**Calculated formation energy and volume per atom for crystals of two elements**

We ran MACE-MPA-0 calculations in MACE for 9 crystals of two elements. The table shows the resulting formation energy and volume per atom.

| crystal | structure | formation energy (eV/atom) | volume per atom (Å³) |
|---|---|---|---|
| FePt | Imm2 | -0.190 | 14.12 |
| CuW | CsCl type | 0.561 | 13.74 |
| Pt2Ge | P-62m | -0.348 | 15.72 |
| Re3B | Cmcm | -0.219 | 12.63 |
| SiC | R-3m | 0.111 | 11.01 |
| Ca2N | R-3m | -0.793 | 23.49 |
| SnO2 | I-42d | -1.487 | 22.94 |
| In3Ni | Immm | -0.041 | 21.74 |
| SnC7 | Pmm2 | 1.013 | 7.62 |

SnC7 has the highest formation energy in the table, with 1.013 eV/atom. SnO2 has the lowest formation energy, with -1.487 eV/atom. As a rule, a larger volume per atom comes with a lower formation energy. There may be exceptions. The trend is not strict. For In3Ni the volume per atom is 21.74 Å³, for Re3B it is 12.63 Å³. So In3Ni has the larger volume per atom. But the formation energy of In3Ni (-0.041 eV/atom) is higher than that of Re3B (-0.219 eV/atom).